Density of states near the Fermi level and work function of films with (100) faces that contain tungsten

Each row is one of 18 films with (100) faces that contain tungsten. The columns give density of states near the Fermi level and work function. Every value was calculated with PBE, using CP2K. All crystal structures come from an earlier relaxation with PBEsol.

| crystal | crystal structure | film | DOS within 0.2 eV of the Fermi level (states/eV per atom) | work function (eV) |
|---|---|---|---|---|
| RuWO4(100) | Cmmm | 6.8 Å | 0.628 | 5.60 |
| IrWO4(100) | Cmmm | 13.1 Å | 0.478 | 5.56 |
| WSiGe(100) | C2/m | 4.1 Å | 0.496 | 4.90 |
| CoWSi(100) | Pnma | 9.0 Å | 0.930 | 4.82 |
| WGe2(100) | I4/mmm | 11.6 Å | 0.505 | 4.74 |
| HfWTe8(100) | P422 | 13.0 Å | 0.566 | 4.61 |
| VWMoSi6(100) | Fmm2 | 4.5 Å | 0.660 | 4.59 |
| WMoSi4(100) | C2/m | 11.7 Å | 0.389 | 4.56 |
| NbWO4(100) | P-42_1m | 4.9 Å | 0.448 | 4.54 |
| VW3Si6Ge2(100) | C2/m | 11.8 Å | 0.568 | 4.52 |
| WMoN2(100) | Imm2 | 7.1 Å | 0.644 | 4.50 |
| Ta2W5Si5Ge3(100) | – | 8 Å, Ta at the surface | 0.689 | 4.40 |
| Ta2Nb3WC6(100) | C2/m | 4.7 Å | 0.599 | 4.22 |
| W2Mo3(100) | C2/m | 7.0 Å | 0.860 | 4.12 |
| WMo2(100) | Fmmm | 6.3 Å | 1.222 | 3.97 |
| TiW2(100) | Fmmm | 7.8 Å | 0.968 | 3.91 |
| NbW(100) | Cmmm | 9.6 Å | 1.218 | 3.81 |
| TiW(100) | Cmmm | 11.0 Å | 1.275 | 3.70 |

RuWO4(100) has the largest work function in the table: 5.60 eV. TiW(100) has the smallest: 3.70 eV. The density of states near the Fermi level and the work function tend to move in opposite directions. Crystals with a higher density of states near the Fermi level mostly have a smaller work function.

The trend fails for RuWO4(100) and WMoSi4(100). By density of states near the Fermi level, RuWO4(100) is ahead: 0.628 states/eV per atom against 0.389 states/eV per atom. By work function, the result is larger for RuWO4(100): 5.60 eV against 4.56 eV. Of the crystals listed, 3 contain oxygen. On average, their work function is 5.23 eV. For the others it is 4.36 eV.